# Crystals of space group I4/mmm that contain phosphorus: elastic constant C33, longitudinal speed of sound, elastic constant C13 and shear modulus

The table below lists the elastic constant C33, longitudinal speed of sound, elastic constant C13 and shear modulus of 7 crystals of space group I4/mmm that contain phosphorus, calculated with PBEsol in Quantum ESPRESSO.

| crystal | C33 (GPa) | longitudinal speed of sound (km/s) | C13 (GPa) | shear modulus (GPa) |
|---|---|---|---|---|
| SrRh2P2 | 96.09 | 4.793 | 65 | 43 |
| BaRh2P2 | 122.53 | 4.893 | 60 | 53 |
| SrRu2P2 | 76.04 | 5.096 | 54 | 59 |
| BaFe2P2 | 118.85 | 5.527 | 65 | 62 |
| LaNi2P2 | 181.13 | 5.984 | 97 | 86 |
| CaRu2P2 | 142.76 | 6.187 | 57 | 91 |
| YRu2P2 | 275.86 | 6.524 | 103 | 109 |

Reading down the elastic constant C13 column, the highest value is that of YRu2P2, 103 GPa, and the lowest value is that of SrRu2P2, 54 GPa. The elastic constant C33 and the elastic constant C13 tend to rise together: where the elastic constant C33 is higher, the elastic constant C13 is usually higher too. The trend does not hold for every pair. CaRu2P2 has the higher elastic constant C33 (142.76 GPa against 96.09 GPa), yet its elastic constant C13 is lower than that of SrRh2P2 (57 GPa against 65 GPa).